Maximum shift of a host atom, outward shift of the neighbours and defect formation energy of point defects in crystals that contain phosphorus

The table lists the maximum shift of a host atom, outward shift of the neighbours and defect formation energy of 15 point defects in crystals that contain phosphorus, calculated with SevenNet-l3i5+D3(BJ) in SevenNet.

| crystal | crystal structure | defect | max. shift of a host atom (Å) | mean outward shift of neighbours (Å) | defect formation energy (eV) |
|---|---|---|---|---|---|
| InP | wurtzite | In vacancy, cell of 35 atoms | 0.26 | −0.3 | 3.10 |
| Al7GaAs4P4 | Pmm2 | As-on-P antisite (next to 4 Al), cell of 32 atoms | 0.08 | 0.1 | 0.29 |
| Ga2AsP | R3m | Ga-on-P antisite (site 2 of 2), cell of 32 atoms | 0.03 | 0.0 | 1.51 |
| Al4GaAs2P3 | R3m | P-on-As antisite (next to 1 Al and 3 Ga), cell of 30 atoms | 0.09 | −0.1 | −0.26 |
| AlIn3P4 | P-43m | Al-on-In antisite, cell of 32 atoms | 0.15 | −0.1 | −0.75 |
| Ga6As5P | P3m1 | P-on-As antisite (site 1 of 5), cell of 36 atoms | 0.09 | −0.1 | −0.18 |
| GaIn5Sb2P4 | C222 | Sb-on-In antisite (site 1 of 3), cell of 24 atoms | 0.16 | 0.0 | 1.04 |
| GaAlP2 | P-4m2 | P vacancy, cell of 31 atoms | 0.37 | −0.3 | 3.41 |
| In3AsP2 | I-4m2 | In vacancy (next to 4 P), cell of 29 atoms | 0.22 | −0.2 | 2.92 |
| Al2AsP | P-4m2 | As vacancy, cell of 31 atoms | 0.44 | −0.4 | 3.62 |
| Al4CdP4Se | R3m | Al vacancy (site 4 of 4), cell of 39 atoms | 0.67 | 0.4 | 4.37 |
| AlP | zinc blende | P vacancy, cell of 53 atoms | 0.36 | −0.4 | 4.05 |
| Al4SbAs2P | Pm | P vacancy, cell of 31 atoms | 1.03 | −0.4 | 3.57 |
| CsPH2O4 | P2_1/m | Cs vacancy, cell of 31 atoms | 0.18 | 0.0 | 5.05 |
| Al4GaP5 | R3m | Ga-on-Al antisite (site 3 of 4), cell of 30 atoms | 0.01 | 0.0 | 0.36 |

Of all entries, the P vacancy in Al4SbAs2P has the largest maximum shift of a host atom and the Ga-on-Al antisite in Al4GaP5 the smallest: 1.03 Å and 0.01 Å. The maximum shift of a host atom tends to be larger where the defect formation energy is higher. Counterexample: the Ga-on-P antisite in Ga2AsP and the Al-on-In antisite in AlIn3P4. Defect formation energy: 1.51 eV and −0.75 eV. Maximum shift of a host atom: 0.03 Å and 0.15 Å. So the Ga-on-P antisite in Ga2AsP has the higher defect formation energy and yet the smaller maximum shift of a host atom. Each defect is neutral, and any atom added or removed is exchanged with its pure element.